Effective hole mass, formation energy and band gap of crystals of space group Pm

Below are effective hole mass, formation energy and band gap of 9 crystals of space group Pm. We calculated them with VASP 6.6.1 at the r2SCAN+rVV10 level.

\begin{tabular}{lrrr}
\hline
crystal & hole mass (mₑ) & formation energy (eV/atom) & band gap (eV) \\
\hline
Mo4Te4Se3S & 1.1 & -0.524 & 0.5 \\
WMo3Te3Se3S2 & 1.1 & -0.592 & 0.7 \\
Ge3SnTeSe3 & 0.4 & -0.188 & 0.7 \\
Mo4Te7Se & 1.6 & -0.350 & 0.8 \\
Pb4Bi4Te5Se5 & 0.3 & -0.432 & 0.9 \\
WMo3Te5Se3 & 1.4 & -0.408 & 0.9 \\
W4TeSe4S3 & 0.9 & -0.667 & 1.0 \\
MgZn8CdSe10 & 0.3 & -0.861 & 1.8 \\
B2PN & 1.2 & -0.329 & 1.8 \\
\hline
\end{tabular}

The table shows no clear link between band gap and formation energy.